## Computed band gap, work function, mean nearest-neighbour distance and surface energy of films that contain antimony

The table below lists the band gap, work function, mean nearest-neighbour distance and surface energy of 9 films that contain antimony, all calculated with PBE in VASP.

| crystal | crystal structure | film | band gap (eV) | work function (eV) | mean nearest-neighbour distance (Å) | surface energy (J/m²) |
|---|---|---|---|---|---|---|
| PdBiSb(100) | P-1 | 8.0 Å | 0.00 | 4.453 | 2.734 | 0.56 |
| B3SbP2(11-20) | P3m1 | 10.2 Å | 0.00 | 4.742 | 1.989 | 1.12 |
| TaNbSb2(010) | Imm2 | 7.5 Å | 0.00 | 4.481 | 2.780 | 1.63 |
| Sb2Te2Se(010) | Cm | 6.3 Å | 0.00 | 4.618 | 2.782 | 0.34 |
| GaIn2Sb2As(010) | Imm2 | 6.7 Å | 0.00 | 4.587 | 2.707 | 0.43 |
| Pd2BiSb(11-20) | P-6m2 | 4.2 Å | 0.00 | 3.954 | 2.656 | 0.51 |
| BiSb(010) | P2_1/m | 13.4 Å | 0.00 | 4.061 | 2.945 | 0.36 |
| CoSbS(100) | Pmn2_1 | 9.1 Å | 0.00 | 4.776 | 2.264 | 1.02 |
| HgSb4(001) | P2_1/c | 9.5 Å | 0.00 | 4.460 | 2.888 | 0.31 |

Across the table, the surface energy was generally lower for crystals whose mean nearest-neighbour distance was larger. Against this tendency, TaNbSb2(010) had a larger mean nearest-neighbour distance than Pd2BiSb(11-20) (2.780 Å against 2.656 Å) but a surface energy that was higher (1.63 J/m² against 0.51 J/m²). TaNbSb2(010) gave the highest surface energy of all the crystals listed (1.63 J/m²), and HgSb4(001) gave the lowest surface energy (0.31 J/m²).